Calculated ionisation energy and surface energy for films with (100) faces

We calculated the ionisation energy and surface energy of 13 films with (100) faces with PBEsol, using Quantum ESPRESSO. The table shows the results.

```
crystal	crystal structure	film	ionisation energy (eV)	surface energy (J/m²)
RbAuS(100)	Cmcm	9.9 Å	4.2	0.2
Nb2O5(100)	C2/m	12.9 Å	5.8	0.7
PbBrF(100)	P4/nmm	6.2 Å	5.9	0.4
HfSnO4(100)	Cmmm	13.5 Å	7.5	1.0
Al2InAsP2(100)	Imm2	6.0 Å	5.4	0.9
Sr2ScVO6(100)	I4/m	8.3 Å	6.1	1.0
LiCuO2(100)	C2/m	12.5 Å	6.0	0.3
Sr4CoCuN4(100)	C2/m	18.6 Å	2.0	0.7
CoNiCuRu(100)	I-4m2	3.6 Å	4.9	2.4
VBS4(100)	I-4	5.0 Å	5.9	0.0
Zn5Te4Se(100)	I-4	14.2 Å	5.3	0.6
NbGaO4(100)	I-4m2	3.8 Å	7.9	0.6
Ga2In3P5(100)	C2	18.0 Å	4.7	1.1
```

NbGaO4(100) has the highest ionisation energy in the table, 7.9 eV, and Sr4CoCuN4(100) has the lowest, 2.0 eV. For these crystals, knowing the ionisation energy says little about the surface energy.